### Computed values of Fermi velocity and volume per atom for crystals that contain selenium

Calculated values of the Fermi velocity and volume per atom are given below for 15 crystals that contain selenium. They were obtained with PBEsol, using Quantum ESPRESSO.

```
crystal     structure  mean Fermi velocity (×10⁵ m/s)  volume per atom (Å³)
GaTlSeO          Pmm2                            9.05                  22.1
InSe        rock salt                            8.78                  24.4
PtPbTeSe          R3m                            7.17                  24.9
CdPbSe2        P4/mmm                            6.62                  25.4
CuSe      zinc blende                            5.52                  19.6
Cu2SeO           R-3m                            5.49                  12.2
TaPbSe2         P-6m2                            5.03                  23.7
VGaSe2           R-3m                            4.43                  19.8
NiSe        NiAs type                            4.18                  14.7
RbGaSeO          Pmm2                            4.02                  23.3
ZrAgTeSe          R3m                            3.96                  22.8
Sc2TeSe          R-3m                            3.38                  22.0
Cd2SeS           R-3m                            3.27                  21.0
InAgSe2          P3m1                            2.89                  27.5
Fe2SeO           R-3m                            2.35                  12.3
```

Of all entries, the Fermi velocity of GaTlSeO is the highest, with 9.05 ×10⁵ m/s. The Fermi velocity of Fe2SeO is the lowest, with 2.35 ×10⁵ m/s. Within this set of crystals, the Fermi velocity shows no evident dependence on the volume per atom. The crystals GaTlSeO and Sc2TeSe have nearly the same volume per atom (22.1 Å³ and 22.0 Å³), yet their Fermi velocities differ clearly (9.05 ×10⁵ m/s and 3.38 ×10⁵ m/s).